We used UPET 0.3.1 with PET-MAD-S 1.6 to calculate the lattice parameter a and density of 6 crystals of space group P6_3/mcm that contain tin. The table shows the values.

<table>
<tr><th>crystal</th><th>a (Å)</th><th>density (g/cm³)</th></tr>
<tr><td>Zr5GaSn3</td><td>8.7061</td><td>7.58</td></tr>
<tr><td>Zr5AlSn3</td><td>8.7185</td><td>7.19</td></tr>
<tr><td>CuAu2Sn3</td><td>7.4040</td><td>10.44</td></tr>
<tr><td>Zr5Sn4</td><td>8.8209</td><td>7.70</td></tr>
<tr><td>La5Sn3</td><td>9.5303</td><td>6.34</td></tr>
<tr><td>Hf5CuSn3</td><td>8.5356</td><td>11.95</td></tr>
</table>

In general, a larger lattice parameter a goes with a lower density, with some exceptions. An exception is Zr5Sn4. Its lattice parameter a is larger than that of Zr5GaSn3 (8.8209 Å against 8.7061 Å), but its density is higher: 7.70 g/cm³ against 7.58 g/cm³. The largest lattice parameter a in the table is that of La5Sn3, 9.5303 Å. The smallest is that of CuAu2Sn3, 7.4040 Å.